Substitution energy, maximum gap near the Fermi level and change in volume per atom of nitrogen-doped crystals that contain sulfur: calculated values

This table gives calculated values of the substitution energy, maximum gap near the Fermi level and change in volume per atom for 8 nitrogen-doped crystals that contain sulfur. The calculations used PBEsol and were carried out in Quantum ESPRESSO 7.5.

| crystal | crystal structure | defect | substitution energy (eV) | max. gap near the Fermi level (eV) | change in volume (%) |
|---|---|---|---|---|---|
| Be3CdSe3S | R3m | N-doped, cell of 32 atoms | 1.9 | 2.32 | -3.3 |
| Mg2Zn2Se3S | P3m1 | N-doped, cell of 32 atoms | 3.1 | 1.80 | -3.3 |
| ZrSO | P2_13 | N-doped, cell of 24 atoms | 3.2 | 1.76 | -1.3 |
| VTl3S4 | I-43m | N-doped, cell of 32 atoms | 2.6 | 1.54 | -2.7 |
| Zn6Se5S | Cm | N-doped, cell of 24 atoms | 2.5 | 1.25 | -5.6 |
| CdS | zinc blende | N-doped, cell of 32 atoms | 3.6 | 0.85 | -3.0 |
| Bi2SO2 | I4/mmm | N-doped, cell of 25 atoms | 4.0 | 0.85 | 0.6 |
| MnS | R-3m | N-doped, cell of 28 atoms | 0.9 | 0.52 | -5.0 |

As a rule, though with some deviations, the crystals whose substitution energy is higher are also those whose change in volume per atom is larger. N-doped Mg2Zn2Se3S and N-doped VTl3S4 do not follow the tendency. The substitution energy is 3.1 eV for N-doped Mg2Zn2Se3S and 2.6 eV for N-doped VTl3S4, so higher for N-doped Mg2Zn2Se3S, while the change in volume per atom of N-doped Mg2Zn2Se3S (-3.3 %) is smaller than that of N-doped VTl3S4 (-2.7 %). The values of the substitution energy span the interval between 0.9 eV, found for N-doped MnS, and 4.0 eV, found for N-doped Bi2SO2. Energies are given for neutral defects, with the pure elements serving as the reference for atoms added or removed.